Point defects in crystals that contain lead: change in volume per atom and distance to the site's neighbours

Below, 9 point defects in crystals that contain lead are listed together with their change in volume per atom and distance to the site's neighbours. All values were computed in the unnamed plane-wave code with PBEsol.

| crystal | crystal structure | defect | change in volume (%) | mean distance to neighbours (Å) |
|---|---|---|---|---|
| PbTiO3 | P4mm | Se-doped, cell of 40 atoms | 3.76 | 2.01 |
| SnPb5Se2S4 | Cm | Bi-doped, cell of 36 atoms | -0.15 | 2.89 |
| PbSe2 | I4/mcm | 6.25% V | -1.69 | 2.68 |
| BaTi2PbO6 | I4mm | F-doped, cell of 40 atoms | -1.72 | 2.10 |
| PbTe | rock salt | 6.25% Re | -1.99 | 2.72 |
| SnPb4Se5 | R-3m | Li-doped, cell of 30 atoms | -2.24 | 2.91 |
| PbS | rock salt | W-doped, cell of 32 atoms | -2.39 | 2.51 |
| Ge7Pb | Pmm2 | N-doped, cell of 32 atoms | -2.99 | 2.22 |
| PbO2 | Pa-3 | 12.5% Ge | -4.34 | 1.97 |

The change in volume per atom shows no systematic dependence on the distance to the site's neighbours for these crystals. The distance to the site's neighbours ranges from 1.97 Å for PbO2 with 12.5% Ge to 2.91 Å for Li-doped SnPb4Se5.